**Computed elastic constant C33, transverse speed of sound and minimum optical phonon frequency, crystals of space group P3m1**

For each of 10 crystals of space group P3m1, the file records the elastic constant C33, transverse speed of sound and minimum optical phonon frequency as calculated with PET-OMat-S using UPET.

```
crystal      C33 (GPa)  transverse speed of sound (km/s)  min. optical phonon at Γ (cm⁻¹)
NbW3CN3            657                               3.5                               71
SiC2               655                               7.9                              226
Ti2AlW2C3          358                               3.9                               43
CoNiPt2            317                               2.1                               44
InCoAgPd           183                               1.7                               66
AlIn5As3N3         143                               2.2                               27
Co6Pt2SiGe3        142                               1.7                               44
NiAgAu4Sn6         124                               1.4                               29
Mg2Zn2TeS3         101                               2.5                               38
Mg4Te2SeS           62                               2.0                               31
```

Of the crystals listed, AlIn5As3N3 has the lowest minimum optical phonon frequency (27 cm⁻¹) and SiC2 the highest (226 cm⁻¹). In most cases, the entries with a higher minimum optical phonon frequency are also those with a higher elastic constant C33. One counter-example is Mg2Zn2TeS3, whose minimum optical phonon frequency of 38 cm⁻¹ is higher than the 27 cm⁻¹ of AlIn5As3N3. Even so, its elastic constant C33 is lower, at 101 GPa compared with 143 GPa.